**Manganese-doped crystals, calculated substitution energy and density of states near the Fermi level**

We calculated the substitution energy and density of states near the Fermi level of 9 manganese-doped crystals with PBE, using Quantum ESPRESSO. The results are collected in the table.

```
crystal	crystal structure	defect	substitution energy (eV)	DOS within 0.4 eV of the Fermi level (states/eV per atom)
Hf2TiC3	P-3m1	Mn-doped, cell of 24 atoms	2.712	0.17
V	bcc	Mn-doped, cell of 32 atoms	-0.641	1.55
ZrTi2VC4	Pmmm	Mn-doped, cell of 32 atoms	1.681	0.30
Ti3TaSi8	C222	Mn-doped, cell of 24 atoms	1.350	0.37
AlRh	CsCl type	Mn-doped, cell of 32 atoms	1.256	0.27
MoN	P6_3/mmc	Mn-doped, cell of 32 atoms	0.247	0.44
Ti2CN	R-3m	Mn-doped, cell of 28 atoms	3.034	0.35
Fe7Co	Im-3m	Mn-doped, cell of 32 atoms	0.603	0.82
TaN	P6_3/mmc	Mn-doped, cell of 32 atoms	2.007	0.29
```

There was a general trend in the table for the density of states near the Fermi level to be lower when the substitution energy was higher. Comparing Mn-doped Ti2CN with Mn-doped AlRh gave an exception. Mn-doped Ti2CN had a higher substitution energy, 3.034 eV against 1.256 eV, and still a density of states near the Fermi level that was higher, 0.35 states/eV per atom against 0.27 states/eV per atom. The 3 crystals that contain carbon had a mean substitution energy of 2.476 eV, the others one of 0.804 eV. The substitution energy ranged from −0.641 eV for Mn-doped V to 3.034 eV for Mn-doped Ti2CN.